**Crystals that contain oxygen and their Poisson's ratio, Young's modulus, volume per atom and bulk modulus**

The table below lists the Poisson's ratio, Young's modulus, volume per atom and bulk modulus of 16 crystals that contain oxygen, calculated with SevenNet-l3i5 in SevenNet 0.13.0.

```
crystal           structure  Poisson's ratio  Young's modulus (GPa)  volume per atom (Å³)  bulk modulus (GPa)
TiV3O8                 C2/m            0.328                  225.6                  10.4              218.67
Al2CdGeO6                R3            0.298                  227.9                  10.0              187.96
MgZnAl4O8             F-43m            0.284                  242.6                   9.8              187.10
BaTaO3     cubic perovskite            0.314                  204.3                  14.1              182.98
TiAlBi2O6            P4/mmm            0.348                  165.8                  11.6              181.98
Ca2NbAlO6             Fm-3m            0.278                  234.1                  11.7              175.98
CeO2               fluorite            0.329                  176.6                  13.6              171.86
GaInO3             P6_3/mmc            0.314                  185.0                  12.0              166.07
Ca2ZrHfO6            P4/mmm            0.277                  218.1                  14.1              162.98
BaSrHf2O6              Cmmm            0.247                  232.9                  14.5              153.28
LuYO3                  P2/m            0.374                  109.9                  13.3              145.38
Mg6WTeO12               R-3            0.295                  150.5                  11.4              122.58
Sr2LaTaO6               R-3            0.323                  122.7                  15.6              115.54
In2CO                 P-6m2            0.329                  115.6                  15.8              112.30
TiPbSeO2             P4/mmm            0.285                  130.1                  16.7              101.11
YNbO4                  Imm2            0.414                   49.1                  22.6               94.66
```

Of all entries, TiV3O8 has the highest bulk modulus (218.67 GPa) and YNbO4 the lowest (94.66 GPa). Across the table, volume per atom and bulk modulus tend to move in opposite directions: where the volume per atom is larger, the bulk modulus is mostly lower. Compared with Mg6WTeO12, BaTaO3 has the larger volume per atom (14.1 Å³ against 11.4 Å³), but its bulk modulus, 182.98 GPa, is higher than the 122.58 GPa of Mg6WTeO12. For TiAlBi2O6 and Mg6WTeO12, the volume per atom is nearly identical (11.6 Å³, 11.4 Å³), while the bulk modulus is 181.98 GPa and 122.58 GPa respectively.